**A table of elastic constant C33, elastic constant C12, density and mean nearest-neighbour distance for crystals that contain zinc**

The table gives calculated elastic constant C33, elastic constant C12, density and mean nearest-neighbour distance for 8 crystals that contain zinc. The calculations were done in MACE at the MACE-MPA-0 level.

| crystal | structure | C33 (GPa) | C12 (GPa) | density (g/cm³) | mean nearest-neighbour distance (Å) |
|---|---|---|---|---|---|
| MgZn4S5 | I-4m2 | 90.6 | 28.96 | 3.56 | 2.372 |
| Mg2Zn3CdSe6 | P3m1 | 92.0 | 38.97 | 4.43 | 2.534 |
| Mg2Zn3Se4S | R3m | 96.8 | 39.51 | 4.04 | 2.474 |
| Mg2ZnAg3 | R-3m | 110.8 | 52.07 | 6.40 | 2.797 |
| Zn3SnO4 | P3m1 | 152.2 | 74.84 | 5.69 | 2.039 |
| Zn2InPN4 | I-4 | 194.1 | 108.30 | 5.78 | 1.836 |
| Zn6CuO7 | R3m | 203.8 | 103.77 | 5.45 | 1.996 |
| ScZn3InO6 | R3m | 208.0 | 121.35 | 5.28 | 2.019 |

The elastic constant C33 ranges from 90.6 GPa for MgZn4S5 up to 208.0 GPa for ScZn3InO6. Most of the time, the crystals whose elastic constant C12 is higher are also the ones whose elastic constant C33 is higher. This does not hold for Zn2InPN4 and Zn6CuO7, though: the elastic constant C12 of Zn2InPN4 is higher (108.30 GPa compared with 103.77 GPa), yet its elastic constant C33 is lower than that of Zn6CuO7 (194.1 GPa compared with 203.8 GPa).